### Table of minimum direct gaps for crystals of space group Cm

What follows is a table of minimum direct gaps for 8 crystals of space group Cm, computed with Quantum ESPRESSO 7.5 at the PBEsol+D3(BJ) level. Structural relaxation was done in a separate, earlier step with PBEsol, and the values here were computed on the resulting structures. No calculation is needed for the mean atomic mass, which is obtained from the composition given by the formula.

```
crystal     minimum direct gap (eV)  mean atomic mass (u)
AlGa2InO6                      2.42                 37.72
Ga3InO6                        1.82                 42.00
Al4As3P                        1.68                 45.46
AlGaInP3                       1.57                 50.74
Al3InAs3N                      0.52                 54.32
AlGa2InSe6                     0.70                 75.51
AlGaInSb3                      0.25                 96.13
Cd2TeSe                        0.30                107.85
```

Of all entries, AlGa2InO6 has the largest minimum direct gap, at 2.42 eV, while AlGaInSb3 has the smallest minimum direct gap, at 0.25 eV. In general, the mean atomic mass runs against the minimum direct gap: where the minimum direct gap is larger, the mean atomic mass is usually lower. Set against Al3InAs3N, AlGa2InSe6 breaks the pattern: with 0.70 eV its minimum direct gap is larger than the 0.52 eV of Al3InAs3N, but with 75.51 u its mean atomic mass is higher than the 54.32 u of Al3InAs3N.